Distance to the site's neighbours and change in volume per atom across a set of arsenic-doped crystals that contain germanium

Using PBEsol in GPAW 26.7.0, distance to the site's neighbours and change in volume per atom were calculated for 9 arsenic-doped crystals that contain germanium, and the table gives the results.

| crystal | crystal structure | defect | mean distance to neighbours (Å) | change in volume (%) |
|---|---|---|---|---|
| Sc2Ge3Te3Se3 | C2/m | As-doped, cell of 33 atoms | 2.7301 | -0.62 |
| SiGe4Sn | P2_1 | As-doped, cell of 36 atoms | 2.5505 | -0.55 |
| SiGe | R-3m | As-doped, cell of 28 atoms | 2.4598 | -0.15 |
| CdCuGe | Ima2 | As-doped, cell of 24 atoms | 2.6212 | 0.20 |
| SiGe2Sn | P3m1 | As-doped, cell of 36 atoms | 2.5994 | 0.22 |
| CaGaGe | P6_3/mmc | As-doped, cell of 36 atoms | 2.5909 | 0.29 |
| SiGe2Pb | P-4m2 | As-doped, cell of 32 atoms | 2.6160 | 0.49 |
| W4Si5Ge3 | Amm2 | As-doped, cell of 36 atoms | 2.6749 | 0.67 |
| Ge | P6_3/mmc | As-doped, cell of 32 atoms | 2.5220 | 0.70 |

Across the table, the change in volume per atom and the distance to the site's neighbours vary without a clear connection. At the top of the range, As-doped Ge reaches a change in volume per atom of 0.70 %. At the bottom stands As-doped Sc2Ge3Te3Se3 with -0.62 %.